Crystals of two elements: volume per atom, density of states near the Fermi level and Fermi velocity

The table below gives the volume per atom, density of states near the Fermi level and Fermi velocity of 16 crystals of two elements, calculated with PW91 in VASP.

```json
[
  {"crystal": "NiSi2", "structure": "fluorite", "volume per atom (Å³)": 13.513, "DOS within 0.2 eV of the Fermi level (states/eV per atom)": 0.304, "mean Fermi velocity (×10⁵ m/s)": 7.01},
  {"crystal": "Li2Ag", "structure": "R3m", "volume per atom (Å³)": 17.572, "DOS within 0.2 eV of the Fermi level (states/eV per atom)": 0.364, "mean Fermi velocity (×10⁵ m/s)": 8.77},
  {"crystal": "WP", "structure": "WC type", "volume per atom (Å³)": 14.718, "DOS within 0.2 eV of the Fermi level (states/eV per atom)": 0.399, "mean Fermi velocity (×10⁵ m/s)": 6.55},
  {"crystal": "In2Pt", "structure": "antifluorite", "volume per atom (Å³)": 22.702, "DOS within 0.2 eV of the Fermi level (states/eV per atom)": 0.403, "mean Fermi velocity (×10⁵ m/s)": 10.86},
  {"crystal": "WMo3", "structure": "P4/mmm", "volume per atom (Å³)": 15.896, "DOS within 0.2 eV of the Fermi level (states/eV per atom)": 0.555, "mean Fermi velocity (×10⁵ m/s)": 4.67},
  {"crystal": "LaB2", "structure": "I4/mmm", "volume per atom (Å³)": 18.976, "DOS within 0.2 eV of the Fermi level (states/eV per atom)": 0.559, "mean Fermi velocity (×10⁵ m/s)": 5.22},
  {"crystal": "ScPt", "structure": "CsCl type", "volume per atom (Å³)": 18.052, "DOS within 0.2 eV of the Fermi level (states/eV per atom)": 0.634, "mean Fermi velocity (×10⁵ m/s)": 6.81},
  {"crystal": "TaW", "structure": "Cmmm", "volume per atom (Å³)": 17.032, "DOS within 0.2 eV of the Fermi level (states/eV per atom)": 0.740, "mean Fermi velocity (×10⁵ m/s)": 6.47},
  {"crystal": "PtMo", "structure": "WC type", "volume per atom (Å³)": 15.602, "DOS within 0.2 eV of the Fermi level (states/eV per atom)": 0.797, "mean Fermi velocity (×10⁵ m/s)": 5.47},
  {"crystal": "Y2C", "structure": "R-3m", "volume per atom (Å³)": 22.994, "DOS within 0.2 eV of the Fermi level (states/eV per atom)": 0.931, "mean Fermi velocity (×10⁵ m/s)": 2.20},
  {"crystal": "RuMo", "structure": "WC type", "volume per atom (Å³)": 14.837, "DOS within 0.2 eV of the Fermi level (states/eV per atom)": 0.935, "mean Fermi velocity (×10⁵ m/s)": 4.95},
  {"crystal": "AlRu3", "structure": "Fm-3m", "volume per atom (Å³)": 14.086, "DOS within 0.2 eV of the Fermi level (states/eV per atom)": 0.990, "mean Fermi velocity (×10⁵ m/s)": 2.10},
  {"crystal": "NbPt", "structure": "NiAs type", "volume per atom (Å³)": 19.470, "DOS within 0.2 eV of the Fermi level (states/eV per atom)": 1.038, "mean Fermi velocity (×10⁵ m/s)": 3.35},
  {"crystal": "CoPd", "structure": "WC type", "volume per atom (Å³)": 13.410, "DOS within 0.2 eV of the Fermi level (states/eV per atom)": 1.109, "mean Fermi velocity (×10⁵ m/s)": 3.16},
  {"crystal": "Li3Y", "structure": "Fm-3m", "volume per atom (Å³)": 23.261, "DOS within 0.2 eV of the Fermi level (states/eV per atom)": 1.217, "mean Fermi velocity (×10⁵ m/s)": 2.76},
  {"crystal": "TaV", "structure": "CsCl type", "volume per atom (Å³)": 15.945, "DOS within 0.2 eV of the Fermi level (states/eV per atom)": 1.773, "mean Fermi velocity (×10⁵ m/s)": 4.12}
]
```

For this set of crystals, volume per atom and density of states near the Fermi level appear to be unrelated. The volume per atom runs from 13.410 Å³ for CoPd up to 23.261 Å³ for Li3Y.